## Calculated density of states near the Fermi level, substitution energy and distance to the site's neighbours for scandium-doped crystals

The 11 scandium-doped crystals in the table come with their density of states near the Fermi level, substitution energy and distance to the site's neighbours. These are PBE results from VASP.

\begin{tabular}{lrrrrr}
\hline
crystal & crystal structure & defect & DOS within 0.4 eV of the Fermi level (states/eV per atom) & substitution energy (eV) & mean distance to neighbours (Å) \\
\hline
IrWO4 & Cmmm & Sc-doped, cell of 24 atoms & 0.351 & -4.34 & 2.12 \\
ZrHf & WC type & Sc-doped, cell of 36 atoms & 0.993 & -0.11 & 3.19 \\
Zr3HfCN3 & R3m & Sc-doped, cell of 32 atoms & 0.288 & -0.10 & 2.33 \\
Hf2Cu & I4/mmm & Sc-doped, cell of 27 atoms & 0.605 & 0.04 & 3.04 \\
CaPt2 & cubic Laves & Sc-doped, cell of 24 atoms & 0.642 & 0.21 & 3.19 \\
TiTaAl6 & P4/mmm & Sc-doped, +1\% biaxial strain in the (001) plane, cell of 32 atoms & 0.332 & 0.22 & 2.88 \\
Ti & hcp & Sc-doped, cell of 36 atoms & 1.244 & 0.23 & 2.95 \\
TiAl6W & P4/mmm & Sc-doped, cell of 32 atoms & 0.359 & 0.28 & 2.84 \\
ZrTiSi4 & F222 & Sc-doped, cell of 36 atoms & 0.390 & 0.58 & 2.76 \\
TaNbC2 & P-6m2 & Sc-doped, cell of 36 atoms & 0.713 & 0.74 & 2.37 \\
HfTi2C3 & P-3m1 & Sc-doped, cell of 24 atoms & 0.176 & 1.10 & 2.29 \\
\hline
\end{tabular}

Averaged over the 3 crystals that contain carbon, the distance to the site's neighbours is 2.33 Å. For the rest it is 2.87 Å. The distance to the site's neighbours tends to follow the density of states near the Fermi level. Higher values of one mostly come with higher values of the other. The tendency does not hold for Sc-doped TaNbC2 compared with Sc-doped TiTaAl6. Sc-doped TaNbC2 has the higher density of states near the Fermi level, 0.713 states/eV per atom against 0.332 states/eV per atom. Its distance to the site's neighbours of 2.37 Å is still smaller than the 2.88 Å of Sc-doped TiTaAl6.

The defects are neutral. Their energies are for atoms exchanged with the pure elements.